**Calculated volume per atom and minimum direct gap, crystals of space group C2/m**

Calculated values of volume per atom and minimum direct gap for 9 crystals of space group C2/m are given below. All runs used r2SCAN+D3(BJ) in GPAW.

| crystal | volume per atom (Å³) | minimum direct gap (eV) |
|---|---|---|
| SiI3 | 42.1 | 3.049 |
| InCuI4 | 33.6 | 0.417 |
| Bi2Sb2Te5S | 32.4 | 0.312 |
| YCl3 | 29.6 | 5.121 |
| InCuBr4 | 26.7 | 0.758 |
| As2Se3 | 23.8 | 0.828 |
| InCuCl4 | 22.6 | 0.944 |
| W2Se3S | 19.8 | 1.547 |
| O | 11.5 | 1.337 |

Across these crystals, the minimum direct gap showed no clear dependence on the volume per atom. The largest volume per atom in the table was found for SiI3, at 42.1 Å³. The smallest volume per atom was that of O, at 11.5 Å³. The volume per atom increased steadily down the group: InCuCl4 22.6 Å³, InCuBr4 26.7 Å³, InCuI4 33.6 Å³.